The table lists the electron affinity, band gap, mean nearest-neighbour distance and surface energy of 9 films with (100) faces, calculated with HSE06 in the unnamed plane-wave code.

| crystal | crystal structure | film | electron affinity (eV) | band gap (eV) | mean nearest-neighbour distance (Å) | surface energy (J/m²) |
|---|---|---|---|---|---|---|
| ZnGeO3(100) | Pnma | 7.6 Å | 4.4 | 3.2 | 1.86 | 1.03 |
| AgSbS(100) | Pnma | 18.5 Å | 4.2 | 0.9 | 2.46 | 0.20 |
| Ga2O3(100) | Pbcn | 3.7 Å | 4.0 | 3.5 | 1.89 | 1.28 |
| Cd4HgTe4Se(100) | Imm2 | 6.8 Å | 3.7 | 2.0 | 2.73 | 0.24 |
| GeSn4Te5(100) | I4 | 14.7 Å | 3.6 | 0.9 | 2.90 | 0.20 |
| ZnCd4Te4Se(100) | I-4m2 | 4.5 Å | 3.3 | 2.6 | 2.66 | 0.20 |
| ZnP2(100) | Pna2_1 | 4.6 Å | 3.1 | 2.3 | 2.22 | 0.53 |
| Sr3SiO(100) | Pnma | 3.5 Å | 2.2 | 0.4 | 2.57 | 0.68 |
| Sr2TiO4(100) | I4/mmm | 5.8 Å | 1.3 | 3.3 | 2.08 | 1.14 |

- In general, a larger band gap goes with a smaller mean nearest-neighbour distance in this table, although the relation does not hold for every pair.
- One deviation is found for Cd4HgTe4Se(100) and Sr3SiO(100). The band gap is 2.0 eV for Cd4HgTe4Se(100) and 0.4 eV for Sr3SiO(100), while the mean nearest-neighbour distance is 2.73 Å and 2.57 Å, so the mean nearest-neighbour distance of Cd4HgTe4Se(100) is larger despite its larger band gap.
- Another exception is given by ZnCd4Te4Se(100) and AgSbS(100). Although the band gap of ZnCd4Te4Se(100) is larger than that of AgSbS(100) (2.6 eV against 0.9 eV), the mean nearest-neighbour distance of ZnCd4Te4Se(100) is larger (2.66 Å against 2.46 Å).
- Among the listed crystals, the band gap of Ga2O3(100) is largest and that of Sr3SiO(100) is smallest, with 3.5 eV and 0.4 eV respectively.